Crystals of space group P-6m2 that contain vanadium, calculated degree of spin polarisation near the Fermi level and density of states near the Fermi level

We calculated the degree of spin polarisation near the Fermi level and density of states near the Fermi level of 9 crystals of space group P-6m2 that contain vanadium with PBEsol, using VASP 6.6.1. The results are collected in the table.

\begin{tabular}{lrr}
\hline
crystal & degree of spin polarisation (\%) & DOS within 0.2 eV of the Fermi level (states/eV per atom) \\
\hline
Sc7V & 12 & 1.840 \\
V3Mn3Sn2 & 11 & 0.914 \\
V3Te2Se & 50 & 0.899 \\
TiV2CN2 & 9 & 0.733 \\
Na2VCS & 28 & 0.604 \\
VTl2CS & 63 & 0.586 \\
LiVNCl & 28 & 0.499 \\
V2Te2S & 51 & 0.480 \\
VAg2PbO4 & 98 & 0.191 \\
\hline
\end{tabular}

The degree of spin polarisation near the Fermi level was highest for VAg2PbO4 (98 %) and lowest for TiV2CN2 (9 %). On the whole, the density of states near the Fermi level tended to be lower where the degree of spin polarisation near the Fermi level was higher. Sc7V and TiV2CN2 went against the tendency. The degree of spin polarisation near the Fermi level was higher for Sc7V (12 %) than for TiV2CN2 (9 %), while the density of states near the Fermi level of Sc7V (1.840 states/eV per atom) was higher than that of TiV2CN2 (0.733 states/eV per atom).